## A comparison of density of states near the Fermi level and net spin moment per atom across single layers

Using vdW-DF-cx in SIESTA 5.4.2, I worked out the density of states near the Fermi level and net spin moment per atom for 11 single layers, and these calculated values make up the table below.

| crystal | DOS within 0.2 eV of the Fermi level (states/eV per atom) | net moment per atom (μB) |
|---|---|---|
| FeNiBr4 | 0.8 | 1.00 |
| Mn2FeO6 | 0.6 | 0.89 |
| V2FeO6 | 0.7 | 0.49 |
| NiCuBr4 | 0.8 | 0.46 |
| Zn2FeO6 | 1.2 | 0.31 |
| CoO2 | 0.8 | 0.29 |
| VPt2Te6 | 0.6 | 0.18 |
| VPt2Se6 | 0.6 | 0.13 |
| VMoSe4 | 0.5 | 0.12 |
| VPt2S6 | 0.4 | 0.11 |
| VSnS4 | 0.4 | 0.11 |

- If the table is split into the 4 crystals that contain iron and the remainder, the mean net spin moment per atom is 0.67 μB for the first group and 0.20 μB for the second.
- Broadly speaking, the density of states near the Fermi level and the net spin moment per atom rise together, though there are some exceptions.
- CoO2 goes against this. Its density of states near the Fermi level is higher than that of Mn2FeO6 (0.8 states/eV per atom against 0.6 states/eV per atom), yet its net spin moment per atom is smaller (0.29 μB against 0.89 μB).